### Point defects in crystals that contain zirconium: density of states near the Fermi level, maximum shift of a host atom and defect formation energy

This table records the density of states near the Fermi level, maximum shift of a host atom and defect formation energy calculated for 9 point defects in crystals that contain zirconium. VASP was used with r2SCAN throughout.

\begin{tabular}{lrrrrr}
\hline
crystal & crystal structure & defect & DOS within 0.4 eV of the Fermi level (states/eV per atom) & max. shift of a host atom (Å) & defect formation energy (eV) \\
\hline
ZrAg & R-3m & Ag-on-Zr antisite, cell of 32 atoms & 0.84 & 0.07 & -0.4 \\
ZrHfN2 & R-3m & Hf-on-Zr antisite, cell of 28 atoms & 0.31 & 0.05 & 0.1 \\
Zr4N3 & R3m & N vacancy (site 1 of 3), cell of 27 atoms & 0.48 & 0.08 & 0.1 \\
ZrMoN2 & P-6m2 & H interstitial, cell of 33 atoms & 0.39 & 0.08 & 0.5 \\
ZrRuP & P-62m & P-on-Ru antisite, cell of 27 atoms & 0.44 & 0.30 & 1.3 \\
ZrAl2 & P6\_3/mmc & Al vacancy (site 2 of 2), cell of 35 atoms & 0.47 & 0.17 & 2.3 \\
Zr2CuSb3 & P-4m2 & Sb vacancy (8-fold site), cell of 23 atoms & 0.56 & 0.11 & 3.3 \\
CaLi2ZrAs4 & P4mm & Zr vacancy, cell of 31 atoms & 0.41 & 0.13 & 5.3 \\
ZrB2 & P6/mmm & B interstitial, cell of 25 atoms & 0.15 & 0.70 & 6.3 \\
\hline
\end{tabular}

In most cases, a larger maximum shift of a host atom went with a higher defect formation energy. The tendency did not hold for the P-on-Ru antisite in ZrRuP and the Sb vacancy in Zr2CuSb3. The P-on-Ru antisite in ZrRuP had a maximum shift of a host atom of 0.30 Å and a defect formation energy of 1.3 eV, while the Sb vacancy in Zr2CuSb3 had 0.11 Å and 3.3 eV, so the larger maximum shift of a host atom came with the lower defect formation energy. The maximum shift of a host atom ranged from 0.05 Å for the Hf-on-Zr antisite in ZrHfN2 to 0.70 Å for the B interstitial in ZrB2. A mean maximum shift of a host atom of 0.07 Å was found for the 3 crystals that contain nitrogen, compared with 0.25 Å for the remaining ones. Only neutral defects were considered, and their energies assumed exchange of atoms with the pure elements.